Calculated band gap and ionisation energy for films that contain indium

Calculated values of band gap and ionisation energy are given for 12 films that contain indium. The calculations used r2SCAN in VASP.

| crystal | crystal structure | film | band gap (eV) | ionisation energy (eV) |
|---|---|---|---|---|
| In2CuAsSe2(100) | I-4m2 | 8.4 Å | 0.3 | 4.767 |
| Sc2AlIn3N6(010) | C2/m | 9.6 Å | 0.6 | 4.042 |
| Ga2InSb3(010) | Imm2 | 13.5 Å | 0.7 | 4.697 |
| In5Sb2P3(11-20) | R3m | 6.5 Å | 0.7 | 5.165 |
| In3SbP2(010) | Imm2 | 12.9 Å | 0.8 | 4.783 |
| Ga3In2Sb5(100) | Imm2 | 8.9 Å | 0.9 | 4.775 |
| In3Sb2As(100) | I-4m2 | 9.0 Å | 0.9 | 4.811 |
| InAgSe2(110) | I-42d | 8.6 Å | 1.4 | 5.888 |
| GaIn4As5(11-20) | R3m | 4.2 Å | 1.9 | 5.375 |
| RbInTe2(101) | I4/mcm | 5.6 Å | 2.3 | 4.699 |
| MgHfIn2O6(11-20) | P-3m1 | 7.0 Å | 2.3 | 6.044 |
| AlInP2(100) | Pmn2_1 | 4.0 Å | 2.4 | 6.011 |

The highest ionisation energy belongs to MgHfIn2O6(11-20) and the lowest ionisation energy to Sc2AlIn3N6(010). As a tendency, a higher ionisation energy goes with a larger band gap. In5Sb2P3(11-20) and RbInTe2(101) run against this: In5Sb2P3(11-20) has the higher ionisation energy (5.165 eV against 4.699 eV), yet its band gap is smaller, 0.7 eV against 2.3 eV.